### Computed maximum zone-centre phonon frequency without LO shift, bulk modulus, Young's modulus and mean nearest-neighbour distance for crystals that contain bismuth

The table lists the maximum zone-centre phonon frequency without LO shift, bulk modulus, Young's modulus and mean nearest-neighbour distance of 11 crystals that contain bismuth. All values were calculated with MACE-MPA-0 in MACE.

```
crystal    structure  max. phonon at Γ, no LO shift (cm⁻¹)  bulk modulus (GPa)  Young's modulus (GPa)  mean nearest-neighbour distance (Å)
GaInBi2         P3m1                                 155.0                34.0                     31                                2.819
AgAuBi2         Immm                                 127.9                52.7                     32                                2.942
NaLaBi        I4/mmm                                 127.2                24.0                     33                                3.332
Ca2Bi2O5      P2_1/c                                 577.3                44.7                     48                                2.175
Al4BiSb3        Pmm2                                 283.9                52.1                     59                                2.700
GaNi2Bi       Pmn2_1                                 216.5                86.9                     73                                2.524
KZrTiBiO6         Cm                                 813.6                61.6                     74                                2.032
LuYBiP           R3m                                 253.7                66.8                     84                                2.878
Ni2SnBi        P-6m2                                 207.2                88.7                    109                                2.599
Ba2BiAsO6      Fm-3m                                 650.8               127.5                    152                                2.159
Al3BiO6           R3                                 724.3               170.9                    215                                1.940
```

As a rule, a higher maximum zone-centre phonon frequency without LO shift goes with a smaller mean nearest-neighbour distance in this table. Not every pair follows the trend. For Al4BiSb3, the maximum zone-centre phonon frequency without LO shift is 283.9 cm⁻¹ and the mean nearest-neighbour distance is 2.700 Å. For GaNi2Bi, they are 216.5 cm⁻¹ and 2.524 Å. So Al4BiSb3 has the higher maximum zone-centre phonon frequency without LO shift but the larger mean nearest-neighbour distance. No crystal in the table has a mean nearest-neighbour distance above that of NaLaBi, which is 3.332 Å. No crystal has one below that of Al3BiO6, which is 1.940 Å.